Bulk modulus, minimum optical phonon frequency and Young's modulus of crystals that contain aluminium

I calculated bulk modulus, minimum optical phonon frequency and Young's modulus for 12 crystals that contain aluminium with PBEsol, using VASP 6.6.1. The results are collected in the table below.

```
crystal                bulk modulus (GPa)  min. optical phonon at Γ (cm⁻¹)  Young's modulus (GPa)
AlGa3PN3 (P3m1)                       146                             68.1                 201.88
AlGa2In2P5 (Cm)                        77                             59.8                 105.88
TiAlAu (half-Heusler)                 130                            228.5                 152.54
AlGa4Sb5 (Imm2)                        52                             44.3                  77.23
TiAlN2 (I-42d)                        202                            126.2                 205.92
Sc3AlN4 (P-43m)                       158                            221.3                 133.27
Al2GaSb2As (P3m1)                      56                             43.9                  74.93
TiAl (I4_1/amd)                       118                            201.9                 143.25
AlInBi2 (P-4m2)                        39                             30.3                  44.95
Al3Pt (P-6m2)                         113                            104.8                  83.09
AlInCu2O4 (C2/m)                      158                            104.7                 145.55
LaAl4 (I4/mmm)                         75                            117.0                  79.45
```

In most cases I see a higher bulk modulus go along with a higher Young's modulus. An exception is TiAlAu: its Young's modulus (152.54 GPa) is higher than that of Sc3AlN4 (133.27 GPa), yet its bulk modulus (130 GPa) is lower than that of Sc3AlN4 (158 GPa). The highest Young's modulus in the table belongs to TiAlN2 (205.92 GPa), the lowest to AlInBi2 (44.95 GPa).